### Band gaps for crystals that contain barium

For 14 crystals that contain barium, the table shows band gaps. These are results of WC calculations run in Quantum ESPRESSO 7.5. The structures had been relaxed beforehand with r2SCAN. Mean atomic mass is not a calculated result. It follows from the formula.

```
crystal                    mean atomic mass (u)  band gap (eV)
Ba3BiN (Pm-3m)                              127           0.00
BaTiTe3 (P3m1)                              114           0.21
BaCd2P2 (P-3m1)                              85           0.61
Ba2CdN2 (I4/mmm)                             83           0.37
BaSrHf2O6 (Imm2)                             68           3.90
Ba2WMoO6 (Fm-3m)                             65           0.00
BaSrS3 (I4_1md)                              64           1.41
BaNbO3 (cubic perovskite)                    56           0.00
BaHfGa2O6 (P4/mmm)                           55           1.90
Ba3Sc2HfO9 (P-3m1)                           55           0.00
Ba2ZrGeO6 (Fm-3m)                            53           3.80
Ba2NbFeO6 (P4/mmm)                           52           0.00
Ba2MgMoO6 (Fm-3m)                            49           2.13
BaAl2SnO6 (P4/mmm)                           41           0.00
```

There is no clear relation between the mean atomic mass and the band gap in this table. BaNbO3 (56 u) and BaHfGa2O6 (55 u) are close in mean atomic mass, yet their band gap values, 0.00 eV and 1.90 eV, differ clearly.

Band gaps calculated with WC are usually smaller than measured ones.